**Crystals of space group R-3m, with density of states near the Fermi level, Fermi velocity and volume per atom**

Here are 9 crystals of space group R-3m. The density of states near the Fermi level, Fermi velocity and volume per atom in each row come from PBEsol calculations run in VASP.

```
crystal  DOS within 0.2 eV of the Fermi level (states/eV per atom)  mean Fermi velocity (×10⁵ m/s)  volume per atom (Å³)
NiSnTe2                                                        0.6                             7.3                  23.2
ZrSnS2                                                         0.6                             5.5                  21.5
CuBiSe2                                                        0.1                             4.8                  21.5
TiMo                                                           1.2                             4.2                  15.7
Ta2C                                                           0.6                             3.8                  13.7
V2N                                                            0.8                             3.0                  10.3
YHf2                                                           1.2                             3.0                  24.0
Co2PI                                                          0.7                             2.6                  15.0
NaPrS2                                                         2.0                             0.5                  23.5
```

The density of states near the Fermi level ranges from 0.1 states/eV per atom for CuBiSe2 up to 2.0 states/eV per atom for NaPrS2. Crystals with a higher density of states near the Fermi level mostly have a lower Fermi velocity. Co2PI and TiMo are one counterexample. The density of states near the Fermi level of TiMo (1.2 states/eV per atom) is higher than that of Co2PI (0.7 states/eV per atom), but the Fermi velocity of TiMo (4.2 ×10⁵ m/s) is higher than that of Co2PI (2.6 ×10⁵ m/s).